**Table of defect formation energy and gap between filled and empty levels: point defects in crystals that contain zinc**

We calculated the defect formation energy and gap between filled and empty levels of 13 point defects in crystals that contain zinc with r2SCAN in the unnamed plane-wave code and give the results in the table.

| crystal | crystal structure | defect | defect formation energy (eV) | gap between filled and empty levels (eV) |
|---|---|---|---|---|
| ZnCd3Te2S2 | Cmm2 | Cd-on-Te antisite, cell of 32 atoms | 2.2 | 1.216 |
| Zn3Hg2Se5 | Imm2 | Hg-on-Se antisite (site 2 of 3), cell of 30 atoms | 2.4 | 0.757 |
| Mg2Zn3O5 | R3m | Zn vacancy (site 2 of 3), cell of 29 atoms | 6.1 | 0.000 |
| Li2ZnSeO | P4/mmm | O vacancy, cell of 39 atoms | 4.6 | 0.000 |
| Zn4Te2SeS | Cm | O interstitial, cell of 33 atoms | -0.2 | 1.568 |
| Zn3Cd4SeS6 | R3m | Cd vacancy (site 1 of 4), cell of 41 atoms | 4.3 | 0.000 |
| Zn5Cd5Te8S2 | Cm | Cd vacancy (site 4 of 5), cell of 39 atoms | 2.5 | 0.000 |
| MgZnSn2O6 | R3 | Zn-on-Sn antisite (site 2 of 2), cell of 40 atoms | 4.4 | 0.119 |
| ZnCdTe2 | R3m | Te vacancy (next to 3 Cd and 1 Zn), cell of 27 atoms | 2.3 | 1.723 |
| MgZnSiO4 | Imma | Zn vacancy, cell of 27 atoms | 5.4 | 0.000 |
| Ca3Zn2Cu2P4 | P-3m1 | Ca vacancy (next to 6 Cu and 6 P), cell of 32 atoms | 3.8 | 0.000 |
| Zn2Cd2HgS5 | R3m | O interstitial, cell of 31 atoms | 0.0 | 0.923 |
| Zn3TeO6 | R3 | Te vacancy, cell of 39 atoms | 12.0 | 0.000 |

Of the crystals in the table, the Te vacancy in Zn3TeO6 has the highest defect formation energy, 12.0 eV, and the O interstitial in Zn4Te2SeS the lowest, -0.2 eV. The defect formation energy and the gap between filled and empty levels tend to run against each other. A higher defect formation energy usually comes with a smaller gap between filled and empty levels.

The Zn-on-Sn antisite in MgZnSn2O6 and the Cd vacancy in Zn5Cd5Te8S2 go the other way. Although the defect formation energy of the Zn-on-Sn antisite in MgZnSn2O6 is higher (4.4 eV versus 2.5 eV), its gap between filled and empty levels of 0.119 eV is larger than the 0.000 eV found for the Cd vacancy in Zn5Cd5Te8S2. The 5 crystals that contain oxygen have a mean defect formation energy of 6.5 eV, the others one of 2.2 eV.

The defects are neutral, and their energies are for atoms exchanged with the pure elements.